For 17 crystals that contain magnesium I have put together the volumes per atom below. None of these numbers are measured. They come from PBEsol+D3(BJ) calculations run in GPAW. Only the mean atomic mass is not a calculated value here. It is taken from the formula of each crystal.

| crystal | mean atomic mass (u) | volume per atom (Å³) |
|---|---|---|
| MgB2 (P6/mmm) | 15.31 | 9.211 |
| MgSiN2 (R3m) | 20.10 | 10.674 |
| MgZnO2 (R3m) | 30.42 | 11.628 |
| SrMg2CO (P3m1) | 32.85 | 14.911 |
| MgSnO2 (I4mm) | 43.75 | 16.499 |
| MgS2 (P6_3/mmc) | 29.48 | 19.619 |
| MgPbS2 (R-3m) | 73.91 | 20.715 |
| MgCl2 (R-3m) | 31.74 | 20.869 |
| MgS (zinc blende) | 28.18 | 21.917 |
| MgHgS2 (R3m) | 72.25 | 23.336 |
| MgZnSe2 (R3m) | 61.91 | 23.439 |
| Mg2PCl (R3m) | 28.76 | 23.610 |
| MgCdSeS (Pmm2) | 61.94 | 24.493 |
| Mg2PBr (R3m) | 39.87 | 25.724 |
| Mg2PI (R3m) | 51.62 | 28.134 |
| Mg2HgTe2Se (I-4m2) | 97.23 | 29.977 |
| MgCdTe2 (P-4m2) | 97.98 | 32.338 |

There is a tendency for a larger volume per atom to go with a higher mean atomic mass. It is a tendency, not a strict rule. Compare Mg2PCl with MgSnO2: the volume per atom is 23.610 Å³ for Mg2PCl and 16.499 Å³ for MgSnO2, so Mg2PCl has the larger volume per atom. Even so, its mean atomic mass of 28.76 u is lower than the 43.75 u of MgSnO2.

Mg2PBr and MgPbS2 go against the trend as well. The volume per atom of Mg2PBr is larger (25.724 Å³ compared with 20.715 Å³), but its mean atomic mass (39.87 u) is lower than that of MgPbS2 (73.91 u). Look at Mg2PCl 23.610 Å³, Mg2PBr 25.724 Å³, Mg2PI 28.134 Å³, where just one element goes down the periodic table within its group. The volume per atom increases throughout.